**Crystals that contain copper: minimum direct gaps**

What follows is a table of minimum direct gaps for 16 crystals that contain copper, computed with HSEsol in VASP. The crystal structures themselves had been relaxed beforehand with a different method, r2SCAN. The mean atomic mass is fixed by the formula, so it is not something the calculations produced.

| crystal | minimum direct gap (eV) | mean atomic mass (u) |
|---|---|---|
| AlCuNF (P3m1) | 3.065 | 31 |
| ScCuNF (P3m1) | 3.179 | 35 |
| Cu2GeS3 (Cc) | 1.210 | 49 |
| InCu7O4 (P2/m) | 1.502 | 52 |
| CdCu2SnO4 (C2/m) | 1.757 | 53 |
| NaCu2Br3 (Cmcm) | 2.922 | 65 |
| ScCu3Se3 (R-3) | 1.792 | 68 |
| InCuSeS (Cc) | 0.943 | 72 |
| ZnCu2GeSe4 (I-42m) | 0.753 | 73 |
| Cu2ZnSnSe4 (I-4) | 0.707 | 78 |
| TlCu2Br3 (Cmcm) | 3.196 | 95 |
| CdCu2SiTe4 (I-42m) | 1.152 | 97 |
| CdCu2GeTe4 (I-4) | 0.475 | 103 |
| Cu2HgSiTe4 (I-42m) | 0.729 | 108 |
| CdCu2SnTe4 (I-42m) | 0.579 | 109 |
| LuCuHgAs2 (P3m1) | 0.225 | 118 |

There is a tendency for a higher mean atomic mass to go with a smaller minimum direct gap. It is a tendency, not a strict rule. Compare TlCu2Br3 with Cu2GeS3: the mean atomic mass is 95 u for TlCu2Br3 and 49 u for Cu2GeS3, so TlCu2Br3 has the higher mean atomic mass. Even so, its minimum direct gap of 3.196 eV is larger than the 1.210 eV of Cu2GeS3. The minimum direct gap ranges from 0.225 eV for LuCuHgAs2 up to 3.196 eV for TlCu2Br3.